Worked example: density of states near the Fermi level and maximum atomic spin moment of crystals that contain platinum

A table of 9 crystals that contain platinum is given below, with the density of states near the Fermi level and maximum atomic spin moment of each. These quantities were computed with optB88-vdW, and SIESTA 5.4.2 was used for the calculations. The structures were not relaxed in these calculations. They had already been relaxed with PBE.

| crystal | DOS within 0.2 eV of the Fermi level (states/eV per atom) | max. spin moment of an atom (μB) |
|---|---|---|
| NiPt (R-3m) | 1.5 | 0.8 |
| MnCo2Pt (P4mm) | 1.2 | 3.2 |
| Ni5Pt (P2/m) | 1.7 | 0.7 |
| Co2Ni2PdPt3 (Pmm2) | 1.5 | 1.9 |
| Fe3Pt (P2/m) | 0.7 | 2.8 |
| Ni3Pt (P2/m) | 1.4 | 0.7 |
| CoPt (R-3m) | 1.1 | 1.9 |
| Fe7Pt (Cmmm) | 0.9 | 2.7 |
| FePt3 (Cu3Au type) | 1.1 | 3.3 |

As a rule, crystals with a higher density of states near the Fermi level are seen to have a smaller maximum atomic spin moment, although there are exceptions. An exception to this tendency is formed by MnCo2Pt and Fe7Pt. The density of states near the Fermi level of MnCo2Pt is higher (1.2 states/eV per atom against 0.9 states/eV per atom), yet its maximum atomic spin moment (3.2 μB) is larger than that of Fe7Pt (2.7 μB).